**Shear modulus, Debye temperature, bulk modulus and Poisson's ratio: crystals of four elements**

This table holds calculated shear modulus, Debye temperature, bulk modulus and Poisson's ratio for 7 crystals of four elements. The method is PBEsol, and the program is VASP.

| crystal | shear modulus (GPa) | elastic Debye temperature (K) | bulk modulus (GPa) | Poisson's ratio |
|---|---|---|---|---|
| Hf2TiC2N (P3m1) | 197.6 | 625 | 263.23 | 0.200 |
| ZrHfCN (P3m1) | 156.1 | 564 | 252.16 | 0.243 |
| Zr2Ti2CuAg (P4mm) | 43.8 | 320 | 119.28 | 0.337 |
| Mg2AlCuS4 (I-42m) | 23.6 | 361 | 71.45 | 0.351 |
| TaNbV2O10 (P4) | 50.2 | 449 | 63.29 | 0.186 |
| InCd2CuSe4 (I-42m) | 18.4 | 203 | 56.95 | 0.354 |
| BaSr5H3N3 (P31m) | 24.4 | 289 | 40.02 | 0.247 |

The bulk modulus ranges from 40.02 GPa for BaSr5H3N3 up to 263.23 GPa for Hf2TiC2N. Crystals with a higher Debye temperature mostly have a higher bulk modulus too. Compare TaNbV2O10 and Zr2Ti2CuAg. The Debye temperature of TaNbV2O10 is higher, 449 K against 320 K, but its bulk modulus is lower: 63.29 GPa against 119.28 GPa. The 3 crystals that contain nitrogen have a mean bulk modulus of 185.14 GPa. The others average 77.74 GPa.